The table below collects the minimum direct gap, mean nearest-neighbour distance and density for 12 crystals that contain niobium, computed with PW91 in SIESTA. The mean atomic mass column isn't a calculated result, since it simply follows from the formula.

\begin{tabular}{lrrrrr}
\hline
crystal & structure & minimum direct gap (eV) & mean nearest-neighbour distance (Å) & mean atomic mass (u) & density (g/cm³) \\
\hline
NaNbO3 & Amm2 & 2.84 & 2.0415 & 32.78 & 4.3 \\
KNbS2 & P6\_3/mmc & 1.27 & 2.6770 & 49.03 & 4.0 \\
NaNbS2 & P6\_3/mmc & 1.37 & 2.5994 & 45.00 & 4.1 \\
Sr2NbBiO6 & Pmm2 & 2.05 & 2.1106 & 57.31 & 5.4 \\
Sr3LiNbO6 & R-3c & 3.30 & 2.1723 & 41.70 & 4.8 \\
LiNbO3 & Amm2 & 3.17 & 1.9059 & 29.57 & 3.9 \\
LiNbO3 & R3c & 3.34 & 1.9358 & 29.57 & 4.5 \\
CsNbF6 & R-3 & 5.43 & 2.0762 & 42.48 & 3.7 \\
RbNbO3 & Amm2 & 3.06 & 2.0940 & 45.27 & 5.3 \\
NaNbO3 & R3m & 3.19 & 2.0394 & 32.78 & 4.3 \\
NaNbO2 & P6\_3/mmc & 1.60 & 2.2112 & 36.97 & 5.5 \\
LiNbO3 & R-3c & 2.51 & 2.0001 & 29.57 & 4.5 \\
\hline
\end{tabular}

Sorting these crystals by mean nearest-neighbour distance tells us nothing clear about their density. Split the table into the 9 crystals that contain oxygen and the others, and the mean density is 4.7 g/cm³ for the first group and 3.9 g/cm³ for the second.